## Calculated formation energy, mean nearest-neighbour distance, minimum direct gap and density of crystals of space group C2/c

Below are 8 crystals of space group C2/c with their formation energy, mean nearest-neighbour distance, minimum direct gap and density. All values come from PBEsol calculations run in Quantum ESPRESSO 7.5.

\begin{tabular}{lrrrr}
\hline
crystal & formation energy (eV/atom) & mean nearest-neighbour distance (Å) & minimum direct gap (eV) & density (g/cm³) \\
\hline
Zr3HfSe8 & -1.2074 & 2.627 & 0.545 & 6.490 \\
AlInS2 & -0.8031 & 2.431 & 0.807 & 3.681 \\
Cd2P3I & -0.2866 & 2.452 & 1.455 & 5.267 \\
AlAuO3 & -1.3820 & 1.939 & 1.632 & 7.996 \\
Li2TiO3 & -2.7290 & 1.980 & 2.514 & 3.560 \\
LiNbO3 & -2.6100 & 1.942 & 3.687 & 4.116 \\
Li2ZrO3 & -2.8188 & 2.075 & 3.910 & 4.237 \\
Li2HfO3 & -2.8893 & 2.055 & 4.447 & 6.810 \\
\hline
\end{tabular}

The largest minimum direct gap in the table belongs to Li2HfO3 (4.447 eV), the smallest to Zr3HfSe8 (0.545 eV). Crystals with a higher formation energy mostly have a smaller minimum direct gap. The tendency does not hold for Cd2P3I and Zr3HfSe8. With a formation energy of −0.2866 eV/atom against −1.2074 eV/atom, Cd2P3I still has a minimum direct gap of 1.455 eV, which is larger than the 0.545 eV of Zr3HfSe8. In the series Li2TiO3 2.514 eV, Li2ZrO3 3.910 eV, Li2HfO3 4.447 eV, each step down the group gives a higher minimum direct gap. Averaged over the 4 crystals that contain lithium, the minimum direct gap is 3.639 eV. For the rest it is 1.110 eV.